# Crystals that contain titanium: mean nearest-neighbour distance, formation energy and density

The table below lists the mean nearest-neighbour distance, formation energy and density of 10 crystals that contain titanium, calculated at the PBE level with VASP. The mean atomic mass column comes from the formula alone and involves no calculation.

\begin{tabular}{lrrrrr}
\hline
crystal & structure & mean nearest-neighbour distance (Å) & formation energy (eV/atom) & mean atomic mass (u) & density (g/cm³) \\
\hline
TiPt & CsCl type & 2.75 & -0.7861 & 121.47 & 12.6 \\
TiAu & CsCl type & 2.83 & -0.3325 & 122.42 & 11.6 \\
TiHg2O4 & I4/mmm & 2.02 & -1.2484 & 73.29 & 9.3 \\
HfTi2N3 & C2/m & 2.15 & -1.7253 & 52.71 & 8.4 \\
Ti2Al2Ni2CuRu & P4mm & 2.57 & -0.5037 & 53.96 & 6.6 \\
Zr2TiC3 & P-3m1 & 2.28 & -0.8632 & 44.39 & 6.1 \\
Ti8CN7 & Cmmm & 2.12 & -1.6448 & 30.81 & 5.3 \\
ZrTiSe4 & Cmmm & 2.58 & -1.0752 & 75.83 & 5.0 \\
NaLi3TiSe4 & P-43m & 2.53 & -1.2099 & 45.28 & 2.8 \\
Li4TiS4 & I-42m & 2.36 & -1.3384 & 22.65 & 1.8 \\
\hline
\end{tabular}

There is a general tendency for the mean nearest-neighbour distance to be larger where the formation energy is higher. This does not hold for every pair. TiHg2O4 has the higher formation energy (−1.2484 eV/atom against −1.7253 eV/atom for HfTi2N3), yet its mean nearest-neighbour distance is smaller: 2.02 Å against 2.15 Å. Of the crystals listed, TiAu has the largest mean nearest-neighbour distance (2.83 Å) and TiHg2O4 the smallest (2.02 Å).